Below are 8 crystals of space group Fm-3m that contain oxygen with their lattice parameter a and density. We computed them with PBEsol, using VASP 6.6.1.

| crystal | a (Å) | density (g/cm³) |
|---|---|---|
| ZrTiGe2O6 | 7.9245 | 5.08 |
| Ba6GeSnO2 | 10.6964 | 5.68 |
| YNbCd2O6 | 8.2280 | 5.99 |
| La2ScTiO6 | 7.9340 | 6.21 |
| Sr2ScReO6 | 7.9960 | 6.53 |
| Ba2ZnTeO6 | 8.1423 | 6.94 |
| CsKBi2O6 | 8.5516 | 7.29 |
| Ba2TiReO6 | 7.9740 | 7.92 |

The lattice parameter a and the density show no clear relation in this table. Compare ZrTiGe2O6 and Sr2ScReO6. Their lattice parameter a is almost the same, 7.9245 Å and 7.9960 Å, but the density differs: 5.08 g/cm³ against 6.53 g/cm³. Across the table, the density ranges from 5.08 g/cm³ for ZrTiGe2O6 to 7.92 g/cm³ for Ba2TiReO6.